**Computed values of mean nearest-neighbour distance, formation energy, density and Fermi velocity across crystals with the Heusler structure that contain ruthenium**

The following table contains 6 crystals with the Heusler structure that contain ruthenium. For each, the mean nearest-neighbour distance, formation energy, density and Fermi velocity were computed with LDA in Quantum ESPRESSO.

| crystal | mean nearest-neighbour distance (Å) | formation energy (eV/atom) | density (g/cm³) | mean Fermi velocity (×10⁵ m/s) |
|---|---|---|---|---|
| LiGa2Ru | 2.5621 | -0.37 | 7.9 | 7.33 |
| AlCu2Ru | 2.5107 | -0.02 | 8.7 | 3.90 |
| LiIn2Ru | 2.7505 | -0.20 | 8.8 | 6.63 |
| TiAlRu2 | 2.5894 | -0.75 | 8.6 | 3.45 |
| LiAl2Ru | 2.5651 | -0.51 | 5.2 | 7.49 |
| AlCo2Ru | 2.4733 | -0.09 | 8.8 | 2.23 |

Descending one group of the periodic table gives the series LiAl2Ru 5.2 g/cm³, LiGa2Ru 7.9 g/cm³, LiIn2Ru 8.8 g/cm³. The density increases steadily along it. A higher density mostly goes together with a lower Fermi velocity in this table. Not every pair follows the trend, however. LiIn2Ru has a higher density than TiAlRu2, with 8.8 g/cm³ compared with 8.6 g/cm³, but its Fermi velocity of 6.63 ×10⁵ m/s is higher than the 3.45 ×10⁵ m/s of TiAlRu2. AlCu2Ru and LiIn2Ru differ little in density, with 8.7 g/cm³ and 8.8 g/cm³ respectively, but considerably in Fermi velocity, with 3.90 ×10⁵ m/s and 6.63 ×10⁵ m/s.